For 14 crystals of space group P3m1 that contain carbon, the lattice parameter a and density were calculated with optB88-vdW using CP2K, and the results are collected in the table below.

| crystal | a (Å) | density (g/cm³) |
|---|---|---|
| Si6GeC5 | 3.072 | 3.3 |
| Si4Ge3Sn2C3 | 3.175 | 4.8 |
| SiGe7C8 | 3.025 | 4.9 |
| SnGeSiC | 3.768 | 5.0 |
| SiSn7C8 | 3.267 | 5.9 |
| LaYCF | 3.670 | 6.0 |
| ZrNb3Al2C2 | 3.167 | 6.1 |
| Ta3Si3Ge5C | 3.706 | 6.7 |
| HfSiC2 | 3.316 | 7.3 |
| SiPb7C8 | 3.333 | 9.0 |
| Zr2HfCN2 | 3.270 | 9.0 |
| ZrTa3Al2C2 | 3.139 | 9.8 |
| HfNb2CN2 | 3.170 | 9.9 |
| ZrHfCN | 3.205 | 10.0 |

For this set of crystals, the density neither rises nor falls consistently with the lattice parameter a. Although the lattice parameter a of ZrNb3Al2C2 (3.167 Å) is almost equal to that of ZrTa3Al2C2 (3.139 Å), their densities differ clearly, at 6.1 g/cm³ and 9.8 g/cm³. The lattice parameter a increases steadily along the series SiGe7C8 3.025 Å, SiSn7C8 3.267 Å, SiPb7C8 3.333 Å, in which a single element is replaced by the next one down its group. Of the crystals in the table, SnGeSiC has the largest lattice parameter a (3.768 Å) and SiGe7C8 the smallest lattice parameter a (3.025 Å).